**Results for crystals that contain germanium: formation energy and mean nearest-neighbour distance**

Calculations with PBEsol in GPAW yield the formation energy and mean nearest-neighbour distance for 12 crystals that contain germanium. These values make up the table. Unlike the other columns, the mean atomic mass requires no calculation beyond the formula.

| crystal | structure | formation energy (eV/atom) | mean atomic mass (u) | mean nearest-neighbour distance (Å) |
|---|---|---|---|---|
| Ge2BC2 | I4/mmm | 0.9036 | 36.0 | 1.6621 |
| Si3Ge4Pb | P3m1 | 0.1535 | 72.7 | 2.4373 |
| GeSiC2 | P-4m2 | 0.0703 | 31.2 | 1.9191 |
| LuFe6Si3Ge3 | P-6m2 | −0.4823 | 62.5 | 2.4258 |
| Si5Ge6Sn | P3m1 | 0.0677 | 57.9 | 2.4278 |
| Ti2SiGe | C2/m | −0.5789 | 49.1 | 2.5962 |
| LaFeGe | P-62m | −0.3269 | 89.1 | 2.7264 |
| Si2Ge2SnPb | Cm | 0.1725 | 87.9 | 2.4816 |
| HfFeGe | P-62m | −0.6264 | 102.3 | 2.5201 |
| ZrSi5Ge3C3 | Pm | 0.1966 | 40.5 | 2.0547 |
| ZrTiSi3Ge | C2 | −0.6051 | 49.3 | 2.6086 |
| TaV3Si3Ge | Pmm2 | −0.2913 | 61.3 | 2.4806 |

- On the whole, the crystals with the higher formation energy are those with the smaller mean nearest-neighbour distance.
- Compare Si2Ge2SnPb with LuFe6Si3Ge3. The formation energy is 0.1725 eV/atom for Si2Ge2SnPb and −0.4823 eV/atom for LuFe6Si3Ge3. The mean nearest-neighbour distance, however, is 2.4816 Å for Si2Ge2SnPb and 2.4258 Å for LuFe6Si3Ge3, so it is larger for Si2Ge2SnPb.
- The comparison of LaFeGe and HfFeGe likewise runs against the tendency. LaFeGe has a formation energy of −0.3269 eV/atom, which is higher than the −0.6264 eV/atom of HfFeGe. Its mean nearest-neighbour distance of 2.7264 Å is nevertheless larger than the 2.5201 Å of HfFeGe.
- Of the crystals in the table, 3 contain carbon. Their formation energy averages 0.3902 eV/atom, against −0.2797 eV/atom for the others.